### Work function and mean nearest-neighbour distance of films with (100) faces that contain silicon: calculated values

The work function and mean nearest-neighbour distance of 12 films with (100) faces that contain silicon are given below. These values come from calculations with PBE in VASP 6.6.1.

```
crystal         crystal structure                     film  work function (eV)  mean nearest-neighbour distance (Å)
CoAuSi2(100)               Pmn2_1                    3.5 Å                4.74                               2.2381
LaCo2SiGe(100)               I4mm                    8.0 Å                4.03                               2.3935
CoNiSi2(100)               Pmn2_1                    4.7 Å                4.80                               2.2436
Ni4Si3Ge(100)                   –  10 Å, Ge at the surface                4.64                               2.3133
NiPdSi2(100)                 P2_1                    4.5 Å                4.73                               2.4037
CoNi2Si6(100)                Immm                    7.6 Å                4.89                               2.3278
ZrTiSi2(100)               Pmn2_1                    3.7 Å                4.01                               2.5229
CoNiSiGe(100)                P2_1                    9.1 Å                4.53                               2.3394
CeNi2SiGe(100)               I4mm                    6.1 Å                3.83                               2.4203
CoCuSi2(100)               Pmn2_1                    6.8 Å                4.72                               2.2638
TiSi2(100)                   Fddd                    4.8 Å                3.89                               2.4606
NbWSi4(100)                  C2/m                   16.1 Å                4.27                               2.6010
```

Look at the column for the work function. Its largest entry, 4.89 eV, is that of CoNi2Si6(100). Its smallest entry, 3.83 eV, is that of CeNi2SiGe(100). There is a general trend between the work function and the mean nearest-neighbour distance. It is not strict, but a larger work function mostly means a smaller mean nearest-neighbour distance. An exception to the trend: NbWSi4(100) has a larger work function than CeNi2SiGe(100) (4.27 eV against 3.83 eV), but a larger mean nearest-neighbour distance (2.6010 Å against 2.4203 Å). We find the same kind of exception for NiPdSi2(100) and Ni4Si3Ge(100). Here NiPdSi2(100) has the larger work function, 4.73 eV compared with 4.64 eV. Its mean nearest-neighbour distance should then follow the tendency. Instead, the mean nearest-neighbour distance of NiPdSi2(100) is larger, at 2.4037 Å compared with 2.3133 Å for Ni4Si3Ge(100). Some crystals here contain cobalt, namely 6 of them. Their work function averages 4.62 eV. The rest average 4.23 eV.